### Defect formation energy, maximum shift of a host atom and outward shift of the neighbours in a set of point defects in crystals that contain oxygen

All of the numbers in the following table come from calculations with SevenNet-l3i5, run in SevenNet. They give the defect formation energy, maximum shift of a host atom and outward shift of the neighbours of 9 point defects in crystals that contain oxygen.

<table>
<tr><th>crystal</th><th>crystal structure</th><th>defect</th><th>defect formation energy (eV)</th><th>max. shift of a host atom (Å)</th><th>mean outward shift of neighbours (Å)</th></tr>
<tr><td>Li2TaNbO6</td><td>R3</td><td>Ta vacancy, cell of 39 atoms</td><td>17.23</td><td>0.60</td><td>0.256</td></tr>
<tr><td>LiNbO3</td><td>R3c</td><td>Nb vacancy, cell of 39 atoms</td><td>16.04</td><td>0.61</td><td>0.259</td></tr>
<tr><td>MgAlInO4</td><td>R3m</td><td>In vacancy, cell of 27 atoms</td><td>8.00</td><td>0.35</td><td>0.223</td></tr>
<tr><td>CaCu2O3</td><td>Pmmn</td><td>Ca vacancy, cell of 23 atoms</td><td>6.64</td><td>0.41</td><td>0.183</td></tr>
<tr><td>Ta2O2F3</td><td>C2/c</td><td>F vacancy (site 1 of 2), cell of 27 atoms</td><td>5.57</td><td>0.06</td><td>-0.010</td></tr>
<tr><td>KNbO3</td><td>P4mm</td><td>O vacancy (next to 1 Nb), cell of 29 atoms</td><td>4.81</td><td>0.32</td><td>0.321</td></tr>
<tr><td>Mg2Zn3CdO6</td><td>Cm</td><td>O vacancy (site 6 of 6), cell of 23 atoms</td><td>4.63</td><td>0.37</td><td>-0.025</td></tr>
<tr><td>ScGaO3</td><td>Cm</td><td>Ga-on-Sc antisite (6-fold site), cell of 30 atoms</td><td>4.42</td><td>0.11</td><td>-0.077</td></tr>
<tr><td>Ba3Ti2TaO9</td><td>P4/mmm</td><td>Ta-on-Ti antisite, cell of 30 atoms</td><td>1.03</td><td>0.08</td><td>-0.021</td></tr>
</table>

Reading down the column, we find that the maximum shift of a host atom is largest for the Nb vacancy in LiNbO3, at 0.61 Å, and smallest for the F vacancy in Ta2O2F3, at 0.06 Å. There is a clear trend between the maximum shift of a host atom and the defect formation energy. On the whole, the crystals with a larger maximum shift of a host atom also show a higher defect formation energy.

We should not expect the rule to hold for every pair. For the O vacancy in Mg2Zn3CdO6 and the F vacancy in Ta2O2F3, the maximum shift of a host atom values are 0.37 Å and 0.06 Å, so the O vacancy in Mg2Zn3CdO6 has the larger one, but the defect formation energy values are 4.63 eV and 5.57 eV, and the defect formation energy of the O vacancy in Mg2Zn3CdO6 is lower. It can also help to split the table into groups. The 3 crystals that contain niobium have a mean maximum shift of a host atom of 0.51 Å, while the rest have a mean of 0.23 Å. The defects considered are neutral, and each energy is given for atoms that are exchanged with the pure elements.